The table below lists the electron affinity, minimum direct gap and ionisation energy of 10 films with (010) faces, all calculated with HSE06@PBE in GPAW 26.7.0. The atomic positions and cell shapes come from an earlier relaxation with PBEsol.

| crystal | crystal structure | film | electron affinity (eV) | minimum direct gap (eV) | ionisation energy (eV) |
|---|---|---|---|---|---|
| Al3Ga2InAs6(010) | Cm | 18.3 Å | 3.988 | 1.7 | 5.48 |
| GaInAsP(010) | Cm | 10.2 Å | 3.946 | 1.8 | 5.45 |
| Ga2Se3(010) | Cc | 11.7 Å | 3.777 | 2.3 | 5.92 |
| Li2ZnGeO4(010) | C2/m | 5.8 Å | 3.215 | 4.5 | 7.68 |
| NaLiY2Se4(010) | C2/m | 6.1 Å | 2.668 | 2.3 | 4.96 |
| Li3Al2GaO6(010) | C2/m | 8.5 Å | 2.300 | 5.1 | 7.36 |
| HfO2(010) | P2_12_12 | 7.7 Å | 1.539 | 3.5 | 5.00 |
| NaHO(010) | P2_1/m | 8.4 Å | 1.339 | 4.3 | 5.65 |
| RbK5Cl6(010) | C2/m | 20.0 Å | 1.185 | 5.7 | 6.87 |
| SrF2(010) | Pnma | 5.7 Å | 1.051 | 8.1 | 9.17 |

Crystals with a larger minimum direct gap mostly have a higher ionisation energy as well. Check NaLiY2Se4(010) and Al3Ga2InAs6(010) for yourself. NaLiY2Se4(010) has the larger minimum direct gap (2.3 eV, against 1.7 eV for Al3Ga2InAs6(010)), yet its ionisation energy (4.96 eV) is lower than that of Al3Ga2InAs6(010) (5.48 eV). The ionisation energy ranges from 4.96 eV for NaLiY2Se4(010) up to 9.17 eV for SrF2(010).